The net spin moments per atom below are computed values. We got them with r2SCAN+rVV10 in VASP 6.6.1, for 8 crystals of space group P3m1. One thing to know: the crystal structures came from an earlier relaxation with PBE+D3(BJ). One column doesn't come from the calculations: the mean atomic mass. You get that from the formula.

```
crystal    net moment per atom (μB)  mean atomic mass (u)
V2Mo2SeS7                      0.16                  49.8
VPbSe3S                        0.19                  87.9
V2Mo2TeS7                      0.15                  53.8
Re2TeSe2S                      0.17                 115.0
VSnSe3S                        0.18                  73.1
VWSeS3                         0.15                  68.3
VMoTe2S2                       0.15                  77.7
ReW2MoSe8                      0.08                 106.8
```

The net spin moment per atom runs from 0.08 μB for ReW2MoSe8 up to 0.19 μB for VPbSe3S. What about the net spin moment per atom and the mean atomic mass? In this table I don't see a clear link between them. There are 4 crystals here that contain molybdenum. On average their net spin moment per atom is 0.14 μB, against 0.17 μB for the remaining ones.

One thing to keep in mind. These calculations do not tell us whether every one of these crystals can be made. Some exist only on paper.